For 9 films with (001) faces that contain silicon, the table gives the mean nearest-neighbour distance, surface energy and work function as calculated with PBEsol in VASP 6.6.1.

```
crystal       crystal structure    film  mean nearest-neighbour distance (Å)  surface energy (J/m²)  work function (eV)
CoPdSi2(001)               P2_1   4.6 Å                               2.3258                    1.2                4.79
CoNiSi2(001)               P2_1  13.3 Å                               2.2979                    1.5                4.83
PdSi(001)                  Pnma   9.2 Å                               2.4153                    1.8                4.74
ZrSi(001)                  Cmcm   9.4 Å                               2.5564                    2.0                3.64
NiRuSi2(001)               P2_1   4.6 Å                               2.3523                    2.1                4.48
TaSi2(001)               I4/mmm  16.3 Å                               2.5964                    2.1                4.19
CoSi(001)                 P2_13   4.4 Å                               2.2688                    2.2                4.71
W2MoSi6(001)               C222  13.2 Å                               2.4975                    2.3                4.33
Ta2WSi6(001)               C222  13.0 Å                               2.5417                    2.5                4.07
```

Crystals with a larger work function mostly have a smaller mean nearest-neighbour distance. Compare CoPdSi2(001) and CoSi(001). The work function of CoPdSi2(001) is larger, 4.79 eV against 4.71 eV, but its mean nearest-neighbour distance is larger: 2.3258 Å against 2.2688 Å.